# Table of band gaps for crystals that contain germanium

This table gives calculated values of the band gaps for 9 crystals that contain germanium, obtained with GLLB-SC in GPAW. The structures used here come from an earlier relaxation with PBEsol. The mean atomic mass is not a calculated result. It follows directly from the chemical formula.

| crystal | structure | band gap (eV) | mean atomic mass (u) |
|---|---|---|---|
| Al4GeO8 | C2/m | 6.83 | 23.7 |
| Si2GeC3 | P6_3mc | 3.23 | 27.5 |
| Ge2SiN4 | Imma | 4.11 | 32.8 |
| Si3Ge2C3 | Fmm2 | 0.97 | 33.2 |
| GeO2 | P4_12_12 | 6.30 | 34.9 |
| GeC | zinc blende | 2.66 | 42.3 |
| Ge2SnC3 | Imm2 | 2.34 | 50.0 |
| GeSn2Te2S | P3m1 | 0.33 | 99.6 |
| Ge3SnTe4 | Cm | 0.50 | 105.9 |

With some exceptions, the crystals with larger band gaps are those with lower mean atomic masses. GeO2 and Si2GeC3 run against this tendency. Although the band gap of GeO2 is larger, 6.30 eV as against 3.23 eV, its mean atomic mass (34.9 u) is higher than that of Si2GeC3 (27.5 u). Al4GeO8 has the largest band gap in the table (6.83 eV). The smallest band gap is found for GeSn2Te2S (0.33 eV). The mean band gap is 1.06 eV for the 3 crystals that contain tin and 4.02 eV for all others.